# Electron affinity and band gap of single layers

The table lists electron affinity and band gap for 11 single layers, calculated with LAK in VASP 6.6.1. These calculations start from structures relaxed with PBEsol.

```json
[
  {"crystal": "Zr2Sn2Se5S3", "electron affinity (eV)": 6.0, "band gap (eV)": 0.37},
  {"crystal": "NiRuCl6", "electron affinity (eV)": 6.1, "band gap (eV)": 0.49},
  {"crystal": "PtSnTeSeS2", "electron affinity (eV)": 4.5, "band gap (eV)": 0.58},
  {"crystal": "Bi4Sb2Te9", "electron affinity (eV)": 4.0, "band gap (eV)": 1.11},
  {"crystal": "CuTe2I", "electron affinity (eV)": 4.0, "band gap (eV)": 1.16},
  {"crystal": "Sb2Se3", "electron affinity (eV)": 4.0, "band gap (eV)": 1.20},
  {"crystal": "W2MoTe6", "electron affinity (eV)": 3.4, "band gap (eV)": 1.34},
  {"crystal": "WMoO4", "electron affinity (eV)": 5.5, "band gap (eV)": 1.37},
  {"crystal": "Pb2SO", "electron affinity (eV)": 2.8, "band gap (eV)": 1.47},
  {"crystal": "AgBiCl4", "electron affinity (eV)": 4.4, "band gap (eV)": 2.15},
  {"crystal": "PbO", "electron affinity (eV)": 1.8, "band gap (eV)": 3.01}
]
```

A larger band gap generally goes with a smaller electron affinity, though not in every case. An exception: WMoO4 has a larger band gap than Bi4Sb2Te9 (1.37 eV, 1.11 eV), while its electron affinity of 5.5 eV is larger than the 4.0 eV of Bi4Sb2Te9. AgBiCl4 is also an exception: it has the larger band gap (2.15 eV against 1.34 eV for W2MoTe6), yet its electron affinity is larger, at 4.4 eV against 3.4 eV. The 3 crystals that contain oxygen have a mean electron affinity of 3.4 eV. The others average 4.5 eV.